Calculated minimum direct gaps of crystals of space group R3 that contain oxygen

For 10 crystals of space group R3 that contain oxygen we calculated the minimum direct gaps with PBEsol in Quantum ESPRESSO 7.5. The values are set out in the following table. The mean atomic mass column comes from the formula alone and involves no calculation.

| crystal | mean atomic mass (u) | minimum direct gap (eV) |
|---|---|---|
| In3SbO6 | 56.22 | 1.695 |
| CsCdN3O6 | 34.85 | 2.283 |
| Sc3In3WO12 | 45.01 | 3.065 |
| Li2Ta3NbAg2O12 | 52.87 | 2.069 |
| LiSn2BiO6 | 54.93 | 2.680 |
| ScGaBi2O6 | 62.86 | 3.120 |
| ZnCdGePbO6 | 55.36 | 0.660 |
| Sc3GaO6 | 30.06 | 4.426 |
| Sc3AlO6 | 25.78 | 4.480 |
| Sc3InO6 | 34.57 | 3.990 |

The data suggest that the minimum direct gap is generally smaller for crystals with a higher mean atomic mass. Compare ScGaBi2O6 with Li2Ta3NbAg2O12: mean atomic mass 62.86 u against 52.87 u, minimum direct gap 3.120 eV against 2.069 eV. Here the higher mean atomic mass comes with a larger minimum direct gap, contrary to the tendency.